# Maximum gap near the Fermi level and change in volume per atom across point defects in crystals that contain oxygen

Below are 11 point defects in crystals that contain oxygen with their maximum gap near the Fermi level and change in volume per atom, all computed at the PBEsol level using the unnamed plane-wave code.

```
crystal    crystal structure                      defect  max. gap near the Fermi level (eV)  change in volume (%)
Ba3Nb2O8                R-3m  Ta-doped, cell of 26 atoms                                 4.5                 0.094
GeO2                  P3_121   F-doped, cell of 27 atoms                                 2.9                 2.841
SiO2                    C2/c                    8.33% Br                                 2.6                14.735
TiO2                    Pnma                    6.25% Sb                                 2.4                 1.615
SrSiO3      cubic perovskite   S-doped, cell of 40 atoms                                 2.2                 8.045
LiTaO3                   R3c                    7.14% Te                                 2.2                 0.334
CdSiSnO5                C2/c  Ga-doped, cell of 32 atoms                                 2.1                 1.699
MgZnO2                P4/mmm  La-doped, cell of 32 atoms                                 1.2                 7.826
Ta2O5                   Cmmm                    12.5% Bi                                 1.1                 1.954
BaSrTi2O6               Pmm2  Fe-doped, cell of 40 atoms                                 0.7                −1.699
AuO                   P2_1/c   S-doped, cell of 32 atoms                                 0.2                 2.047
```

Within this set, maximum gap near the Fermi level and change in volume per atom appear unrelated. In this set, the change in volume per atom is largest for SiO2 with 8.33% Br (14.735 %) and smallest for Fe-doped BaSrTi2O6 (−1.699 %). Averaged over the 3 entries that contain silicon, the change in volume per atom is 8.160 %. For the rest it is 1.877 %.